# Point defects in crystals that contain gallium and their change in volume per atom and distance to the site's neighbours

The chgnet package was used with CHGNet 0.3.0 for all entries. The table holds change in volume per atom and distance to the site's neighbours. It covers 13 point defects in crystals that contain gallium.

| crystal | crystal structure | defect | change in volume (%) | mean distance to neighbours (Å) |
|---|---|---|---|---|
| GaInN2 | Pmn2_1 | 12.5% S | 8.64 | 2.44 |
| Ga5Sb2As2P | Imm2 | 20% Pb | 6.15 | 2.98 |
| GaRu | P4/mmm | 25% In, −1.5% biaxial strain in the (001) plane | 5.07 | 2.67 |
| ScGaIn2N4 | P3m1 | Cd-doped, cell of 32 atoms | 2.08 | 2.28 |
| Ga2Cu | P4/mmm | 12.5% Pt, −0.75% biaxial strain in the (001) plane | 0.91 | 2.72 |
| GaIn3P4 | P-43m | S-doped, cell of 32 atoms | 0.87 | 2.61 |
| Al3GaP2N2 | Pm | Ge-doped, cell of 32 atoms | 0.69 | 2.44 |
| Ga3InN4 | P3m1 | 8.33% Ge | 0.50 | 1.93 |
| GaInO3 | R3c | 12.5% Cd | 0.45 | 2.33 |
| Ga3AlAs4 | Amm2 | 16.7% Ge | 0.32 | 2.51 |
| GaIn2As2P | P3m1 | Cd-doped, cell of 24 atoms | 0.08 | 2.66 |
| BaMg14Ga | Amm2 | 1.79% Sn | 0.06 | 3.26 |
| GaIn3O6 | R3 | Al-doped, cell of 40 atoms | -0.95 | 1.97 |

Among these crystals, GaInN2 with 12.5% S has the largest change in volume per atom. Al-doped GaIn3O6 has the smallest one. There is no clear trend between the distance to the site's neighbours and the change in volume per atom. High and low values are mixed. A similar distance to the site's neighbours does not mean a similar change in volume per atom. GaRu with 25% In has 2.67 Å and Cd-doped GaIn2As2P has 2.66 Å. Yet their change in volume per atom values are 5.07 % and 0.08 %.